The maximum atomic spin moments of 8 crystals of three elements were computed with VASP, using PBEsol, and are shown in the following table. All structures come from a preceding relaxation carried out with PBE. Unlike the other columns, the mean atomic mass is taken from the formula, not from the calculations.

| crystal | structure | mean atomic mass (u) | max. spin moment of an atom (μB) |
|---|---|---|---|
| NaCrO2 | R-3m | 27 | 2.9 |
| FeCoB2 | Pmn2_1 | 34 | 1.2 |
| Co2RuO4 | Imma | 40 | 2.3 |
| Cu2SnO4 | spinel | 44 | 0.6 |
| Mn2CoNi | Pmmm | 57 | 2.4 |
| MnCoAs2 | Pmn2_1 | 66 | 1.5 |
| Fe5CoTe6 | P-3m1 | 92 | 1.9 |
| FeNiW6 | Pm-3 | 152 | 1.7 |

No crystal in the table exceeds the maximum atomic spin moment of NaCrO2, which is 2.9 μB, and none falls below that of Cu2SnO4, which is 0.6 μB. Knowing the maximum atomic spin moment of a crystal in this table tells little about its mean atomic mass.